# Crystals of two elements: net spin moments per atom

For this table I ran the unnamed code with r2SCAN on 9 crystals of two elements and took their net spin moments per atom from the output. The crystal structures I started from were relaxed with PBEsol. The mean atomic mass is not something I calculated. It follows directly from the formula.

| crystal | structure | net moment per atom (μB) | mean atomic mass (u) |
|---|---|---|---|
| GdCd | CsCl type | 3.914 | 134.8 |
| NiPt | P4/mmm | 0.617 | 126.9 |
| GdS | rock salt | 3.513 | 94.7 |
| EuO | rock salt | 3.475 | 84.0 |
| Gd2O3 | Ia-3 | 2.800 | 72.5 |
| Fe3Sn | Fm-3m | 1.806 | 71.6 |
| CoCu4 | I4/m | 0.000 | 62.6 |
| Fe2Co | Fmmm | 2.387 | 56.9 |
| NdB6 | Pm-3m | 0.477 | 29.9 |

The net spin moment per atom ranges from 0.000 μB for CoCu4 up to 3.914 μB for GdCd. There is a loose tendency for crystals with a larger net spin moment per atom to have a higher mean atomic mass too. An exception I noticed is Gd2O3: its net spin moment per atom of 2.800 μB is above the 0.617 μB of NiPt, but its mean atomic mass, 72.5 u, is lower than the 126.9 u I get for NiPt.